The table lists the longitudinal speed of sound and density of 9 crystals of space group R3m that contain nitrogen, calculated with PET-OMat-S in UPET.

```
crystal	longitudinal speed of sound (km/s)	density (g/cm³)
Ti3V2C2N3	9.3	5.47
Zr3HfCN3	7.0	8.56
HfMoCN	6.5	11.17
HfCrCN	6.4	10.02
Al4As2PN	6.2	3.25
Hf2TaNbC2N2	6.2	12.22
Al2In2AsN5	6.1	5.28
ZrHf4CN4	6.0	12.13
In4Sb2PN	3.2	5.48
```

The longitudinal speed of sound ranges from 3.2 km/s for In4Sb2PN to 9.3 km/s for Ti3V2C2N3. The longitudinal speed of sound does not follow the density in any clear way here.